The table below has 6 point defects in crystals that contain indium in it. The columns are outward shift of the neighbours and maximum shift of a host atom. None of it is measured. It all comes from CHGNet 0.3.0 runs in the chgnet package.

| crystal | crystal structure | defect | mean outward shift of neighbours (Å) | max. shift of a host atom (Å) |
|---|---|---|---|---|
| InCuO2 | P6_3/mmc | Cu-on-In antisite, cell of 32 atoms | -0.04 | 0.1 |
| AlInP2 | R3m | P vacancy (next to 1 Al and 3 In), cell of 27 atoms | -0.05 | 0.1 |
| AlIn2As3 | P3m1 | As-on-In antisite (site 2 of 2), cell of 24 atoms | -0.08 | 0.1 |
| AlIn5P6 | Pm | Al-on-In antisite (site 1 of 5), cell of 24 atoms | -0.14 | 0.2 |
| In4Sb2AsP | Pmm2 | Sb vacancy (site 2 of 2), cell of 31 atoms | -0.15 | 0.3 |
| VInO4 | P2/c | V-on-In antisite, cell of 24 atoms | -0.17 | 0.3 |

The maximum shift of a host atom and the outward shift of the neighbours mostly pull in opposite directions. The crystals with the larger maximum shift of a host atom tend to have the smaller outward shift of the neighbours. The outward shift of the neighbours runs from -0.17 Å for the V-on-In antisite in VInO4 up to -0.04 Å for the Cu-on-In antisite in InCuO2.